Crystals that contain tellurium: densities of states near the Fermi level

Below are 6 crystals that contain tellurium. Their densities of states near the Fermi level were calculated with RPBE+D3. The program was GPAW 26.7.0. The atomic positions and cells had already been relaxed with PBE+D3(BJ). Note the difference between the columns. The mean atomic mass follows from the formula, not from the calculations.

| crystal | mean atomic mass (u) | DOS within 0.2 eV of the Fermi level (states/eV per atom) |
|---|---|---|
| In2Sb2Te5Se (Cm) | 119.01 | 0.25 |
| Zn2Si2Te3Se3 (Cm) | 80.66 | 0.29 |
| Ga2Au2TeSe3 (P3m1) | 112.24 | 0.33 |
| Ga2Ag2TeSe3 (P3m1) | 89.96 | 0.35 |
| CdTe (NiAs type) | 120.00 | 0.18 |
| SnTe2 (P6_3mc) | 124.64 | 0.50 |

No crystal in the table has a density of states near the Fermi level above that of SnTe2, which is 0.50 states/eV per atom. No crystal has one below that of CdTe, which is 0.18 states/eV per atom. The density of states near the Fermi level does not tell us much about the mean atomic mass here.